**Table of computed maximum zone-centre phonon frequency without LO shift, bulk modulus, elastic constant C13 and minimum optical phonon frequency for crystals of space group P3m1**

The following table presents the maximum zone-centre phonon frequency without LO shift, bulk modulus, elastic constant C13 and minimum optical phonon frequency of 14 crystals of space group P3m1, as calculated with PET-OMat-S using UPET.

```json
[
  {"crystal": "Li18Si3Pb5", "max. phonon at Γ, no LO shift (cm⁻¹)": 406.88, "bulk modulus (GPa)": 31, "C13 (GPa)": 7.4, "min. optical phonon at Γ (cm⁻¹)": 19},
  {"crystal": "Cd2PCl", "max. phonon at Γ, no LO shift (cm⁻¹)": 290.94, "bulk modulus (GPa)": 25, "C13 (GPa)": 9.0, "min. optical phonon at Γ (cm⁻¹)": 38},
  {"crystal": "InAgSn", "max. phonon at Γ, no LO shift (cm⁻¹)": 116.70, "bulk modulus (GPa)": 44, "C13 (GPa)": 24.7, "min. optical phonon at Γ (cm⁻¹)": 38},
  {"crystal": "HfSi5SnC5", "max. phonon at Γ, no LO shift (cm⁻¹)": 956.73, "bulk modulus (GPa)": 153, "C13 (GPa)": 28.2, "min. optical phonon at Γ (cm⁻¹)": 63},
  {"crystal": "Zn3TeS2", "max. phonon at Γ, no LO shift (cm⁻¹)": 311.92, "bulk modulus (GPa)": 56, "C13 (GPa)": 31.8, "min. optical phonon at Γ (cm⁻¹)": 43},
  {"crystal": "Zn5CdSe2S4", "max. phonon at Γ, no LO shift (cm⁻¹)": 322.56, "bulk modulus (GPa)": 61, "C13 (GPa)": 35.4, "min. optical phonon at Γ (cm⁻¹)": 32},
  {"crystal": "Al6SbP5", "max. phonon at Γ, no LO shift (cm⁻¹)": 449.42, "bulk modulus (GPa)": 73, "C13 (GPa)": 36.7, "min. optical phonon at Γ (cm⁻¹)": 45},
  {"crystal": "CdCuS2", "max. phonon at Γ, no LO shift (cm⁻¹)": 304.64, "bulk modulus (GPa)": 62, "C13 (GPa)": 46.3, "min. optical phonon at Γ (cm⁻¹)": 52},
  {"crystal": "Al6NiPt3", "max. phonon at Γ, no LO shift (cm⁻¹)": 378.32, "bulk modulus (GPa)": 145, "C13 (GPa)": 91.2, "min. optical phonon at Γ (cm⁻¹)": 69},
  {"crystal": "HfWCN", "max. phonon at Γ, no LO shift (cm⁻¹)": 723.00, "bulk modulus (GPa)": 299, "C13 (GPa)": 131.9, "min. optical phonon at Γ (cm⁻¹)": 129},
  {"crystal": "Al3CoIr4", "max. phonon at Γ, no LO shift (cm⁻¹)": 380.96, "bulk modulus (GPa)": 219, "C13 (GPa)": 133.5, "min. optical phonon at Γ (cm⁻¹)": 42},
  {"crystal": "TaVN", "max. phonon at Γ, no LO shift (cm⁻¹)": 556.27, "bulk modulus (GPa)": 235, "C13 (GPa)": 163.7, "min. optical phonon at Γ (cm⁻¹)": 131},
  {"crystal": "Hf2NbMoN4", "max. phonon at Γ, no LO shift (cm⁻¹)": 481.92, "bulk modulus (GPa)": 266, "C13 (GPa)": 204.8, "min. optical phonon at Γ (cm⁻¹)": 80},
  {"crystal": "VW3N4", "max. phonon at Γ, no LO shift (cm⁻¹)": 686.38, "bulk modulus (GPa)": 280, "C13 (GPa)": 235.1, "min. optical phonon at Γ (cm⁻¹)": 41}
]
```

Of all the entries, VW3N4 shows the highest elastic constant C13 (235.1 GPa), while Li18Si3Pb5 shows the lowest elastic constant C13 (7.4 GPa). The bulk modulus and the elastic constant C13 vary largely in the same direction: a higher bulk modulus usually coincides with a higher elastic constant C13. HfSi5SnC5 and CdCuS2 do not follow the tendency. The bulk modulus is 153 GPa for HfSi5SnC5 and 62 GPa for CdCuS2, so higher for HfSi5SnC5, while the elastic constant C13 of HfSi5SnC5 (28.2 GPa) is lower than that of CdCuS2 (46.3 GPa).